## Effective hole mass and band gap in a set of crystals of four elements

The table below lists the effective hole mass and band gap of 17 crystals of four elements, and every value in it was calculated with PBE+U in VASP 6.6.1. The geometry of each crystal was taken from a previous relaxation, which used PBEsol as its method.

\begin{tabular}{lrr}
\hline
crystal & hole mass (mₑ) & band gap (eV) \\
\hline
NiSnBi2O6 (R3) & 2.224 & 2.6 \\
Li2NbSbO6 (R-3) & 2.148 & 2.8 \\
KScZr2O6 (I-42m) & 1.270 & 3.1 \\
KScHf2O6 (I-42m) & 1.226 & 3.2 \\
NaMgHBr2 (Pmmm) & 1.201 & 3.7 \\
Sr3Ti2SnO9 (Cmmm) & 1.176 & 3.0 \\
Ca3Ti2SnO9 (Cmmm) & 1.150 & 3.1 \\
NaTlNiF4 (I4mm) & 1.143 & 3.6 \\
Ba3Ti2SnO9 (Cmmm) & 1.129 & 2.8 \\
ScZnInO4 (R3m) & 0.729 & 2.2 \\
Zn2Pb2TeSe3 (Pm) & 0.631 & 0.8 \\
ZrTiPb2O6 (P4/mcc) & 0.486 & 2.2 \\
Zn3CdS2O2 (Amm2) & 0.482 & 1.4 \\
NaScZn4N4 (P2/m) & 0.412 & 1.4 \\
Zn3CdS3O (Amm2) & 0.389 & 0.6 \\
Zn4TeSe2S (Cm) & 0.294 & 1.2 \\
Mn2ZnCdTe4 (Cm) & 0.212 & 1.0 \\
\hline
\end{tabular}

The band gap and the effective hole mass generally go up together here: where the band gap is larger, the effective hole mass is usually larger too. Not every pair follows the trend, however. NaTlNiF4 has a larger band gap than NiSnBi2O6, with 3.6 eV compared with 2.6 eV, but its effective hole mass of 1.143 mₑ is smaller than the 2.224 mₑ of NiSnBi2O6. If we follow one element down its group, as in Ca3Ti2SnO9 1.150 mₑ, Sr3Ti2SnO9 1.176 mₑ, Ba3Ti2SnO9 1.129 mₑ, the effective hole mass goes up at some steps and down at others. Averaged over the 7 crystals that contain zinc, the effective hole mass is 0.450 mₑ. For all the other crystals, the average is 1.315 mₑ.